# Computed elastic constant C44, density and elastic constant C12 of crystals that contain tantalum

For 10 crystals that contain tantalum, the following table gives the elastic constant C44, density and elastic constant C12. These values come from calculations with MACE-MPA-0, carried out in MACE.

| crystal | structure | C44 (GPa) | density (g/cm³) | C12 (GPa) |
|---|---|---|---|---|
| TaMo3N4 | P-3m1 | 167.60 | 10.7 | 293.66 |
| Ta3V3N4 | P4mm | 89.66 | 11.4 | 232.62 |
| Ba2TaFeO6 | P4/mmm | 84.39 | 7.2 | 95.58 |
| Ti3Ta2CuRh4 | P4mm | 70.56 | 10.7 | 126.85 |
| NaTa2O6 | Fd-3m | 65.99 | 5.3 | 58.87 |
| TaSi2BiO8 | I-4m2 | 56.84 | 6.7 | 85.07 |
| CaTaO3 | cubic perovskite | 27.66 | 6.9 | 100.01 |
| Ta3Fe3S8 | R-3m | 9.45 | 6.4 | 54.99 |
| K2TaI6 | Fm-3m | 7.16 | 4.5 | 8.49 |
| TaAgS3 | R3c | 1.62 | 6.3 | 89.14 |

Crystals with a higher elastic constant C12 tend to have a higher density as well, although this is a tendency rather than a strict rule. Compare TaMo3N4 with Ta3V3N4: TaMo3N4 has the higher elastic constant C12, 293.66 GPa against 232.62 GPa, while its density of 10.7 g/cm³ is lower than the 11.4 g/cm³ of Ta3V3N4. The density ranges from 4.5 g/cm³ for K2TaI6 up to 11.4 g/cm³ for Ta3V3N4, so these two crystals mark the lowest and the highest density in the table.